For 11 point defects in crystals that contain bismuth, the table lists the density of states near the Fermi level and defect formation energy as computed with PBEsol. I ran all calculations in GPAW 26.7.0.

```
crystal     crystal structure                                                              defect  DOS within 0.4 eV of the Fermi level (states/eV per atom)  defect formation energy (eV)
In2Bi                   P-6m2                  Bi-on-In antisite (14-fold site), cell of 27 atoms                                                       0.47                         0.145
PdBi                NiAs type                                    H interstitial, cell of 33 atoms                                                       0.46                         0.558
NaBi3                P6_3/mmc                                        Na vacancy, cell of 23 atoms                                                       0.42                         0.393
Pt4Bi7Sb                   R3                  Sb-on-Pt antisite (next to 6 Bi), cell of 24 atoms                                                       0.41                         1.857
AuBiTe4                  P2/m                                        Au vacancy, cell of 23 atoms                                                       0.37                         0.757
Cu2SnBi                 P-6m2                                 Bi-on-Sn antisite, cell of 32 atoms                                                       0.37                         0.178
LiHg2Bi               Heusler                                 Li-on-Hg antisite, cell of 32 atoms                                                       0.34                        −0.482
Sr4Bi3                  I-43d                                   Bi interstitial, cell of 29 atoms                                                       0.30                         2.704
Li4InAg2Bi                R3m  Li-on-Ag antisite (next to 1 Bi, 3 In and 10 Li), cell of 32 atoms                                                       0.26                         0.054
InBiH6                 P4/mmm                          H vacancy (next to 2 In), cell of 31 atoms                                                       0.11                        −0.257
Ga3Bi2As                 Imm2         Bi-on-Ga antisite (next to 2 As and 2 Bi), cell of 30 atoms                                                       0.10                         1.040
```

In terms of defect formation energy, the Bi interstitial in Sr4Bi3 (2.704 eV) and the Li-on-Hg antisite in LiHg2Bi (−0.482 eV) mark the two ends of the set. The density of states near the Fermi level does not follow the defect formation energy in any clear way here. Averaged over the 3 crystals that contain indium, the defect formation energy is −0.019 eV. The remaining crystals average 0.876 eV. I consider neutral defects only, with energies taken relative to the pure elements as the reservoirs for exchanged atoms.